## Band gaps for a set of crystals of space group Pm that contain nitrogen

Calculations with PBE in GPAW were carried out for 10 crystals of space group Pm that contain nitrogen, and the resulting band gaps are tabulated below. The crystal structures had been relaxed with PBEsol before these calculations were made. Unlike the other columns, the mean atomic mass is obtained from the formula alone and was not calculated.

```
crystal,mean atomic mass (u),band gap (eV)
HfSiGeN4,48,2.23
Hf3Si3N8,52,2.17
ZrSiGeN4,35,2.12
TiSiGeN4,29,1.93
InAlN2,42,1.74
SiGe3Sn2N8,43,1.43
Hf4Nb2C3N3,81,0.00
ZrNb3CN3,53,0.00
Ga3InAs2N2,63,0.00
TaNbVCN2,61,0.00
```

The series TiSiGeN4 1.93 eV, ZrSiGeN4 2.12 eV, HfSiGeN4 2.23 eV may be considered. A single element is replaced by the next one down its group each time, and the band gap is found to increase at every step. The mean atomic mass and the band gap are seen to move in opposite directions in most cases, so that crystals with a higher mean atomic mass tend to show a smaller band gap.

If HfSiGeN4 is compared with TiSiGeN4, the tendency is seen to be reversed. The mean atomic mass of HfSiGeN4 (48 u) is higher than that of TiSiGeN4 (29 u), whereas its band gap (2.23 eV) is larger than that of TiSiGeN4 (1.93 eV). Likewise, the tendency is not followed by Hf3Si3N8 and InAlN2. For Hf3Si3N8, a mean atomic mass of 52 u is found, against 42 u for InAlN2, while the band gap of Hf3Si3N8 (2.17 eV) is larger than that of InAlN2 (1.74 eV). A mean band gap of 0.00 eV is obtained for the 3 crystals that contain niobium, and one of 1.66 eV for the rest.